The table below collects the maximum atomic spin moment and degree of spin polarisation near the Fermi level for 12 crystals that contain manganese, computed with LDA in GPAW 26.7.0. These calculations start from structures relaxed earlier with another method, namely PBEsol. Mean atomic mass is different: there is no calculation behind it, just the chemical formula. So keep in mind that some of these crystals exist only on paper. Calculations of this kind cannot say whether all of them can be made.

| crystal | structure | mean atomic mass (u) | max. spin moment of an atom (μB) | degree of spin polarisation (%) |
|---|---|---|---|---|
| MnHgTeSe | P3m1 | 115.52 | 4.019 | 49.6 |
| CaMn2Bi2 | P-3m1 | 113.58 | 3.521 | 53.2 |
| MnAg2GeTe4 | I-42m | 106.71 | 3.743 | 21.6 |
| Mn3HgTe3S | P3m1 | 97.53 | 4.231 | 39.5 |
| MnSn2 | I4/mcm | 97.45 | 2.036 | 31.3 |
| MnCo2Pb | Heusler | 95.00 | 3.063 | 65.0 |
| MnZnTe2 | P-6m2 | 93.88 | 3.950 | 16.1 |
| CaMn2Sb2 | P-3m1 | 78.69 | 2.662 | 35.2 |
| Mn3Cu5Ag2 | P4/mmm | 69.83 | 3.182 | 58.0 |
| Mn2GaInNi4 | R-3m | 66.15 | 3.162 | 25.9 |
| MnCrGe | P6_3/mmc | 59.85 | 0.461 | 2.8 |
| SrMn2P2 | P-3m1 | 51.89 | 1.503 | 1.3 |

Broadly, crystals with a larger maximum atomic spin moment also have a higher mean atomic mass, though not every pair follows this. Take Mn3Cu5Ag2 and MnSn2, though. The maximum atomic spin moment of Mn3Cu5Ag2 is larger, 3.182 μB to 2.036 μB, but its mean atomic mass, at 69.83 u, is lower than the 97.45 u of MnSn2. A further pair goes against the trend. Comparing Mn3HgTe3S with CaMn2Bi2, the maximum atomic spin moment is 4.231 μB against 3.521 μB, so Mn3HgTe3S has the larger maximum atomic spin moment, while its mean atomic mass comes out lower: 97.53 u against 113.58 u. Of all the crystals here, Mn3HgTe3S gives the largest maximum atomic spin moment, 4.231 μB, and MnCrGe the smallest maximum atomic spin moment, 0.461 μB.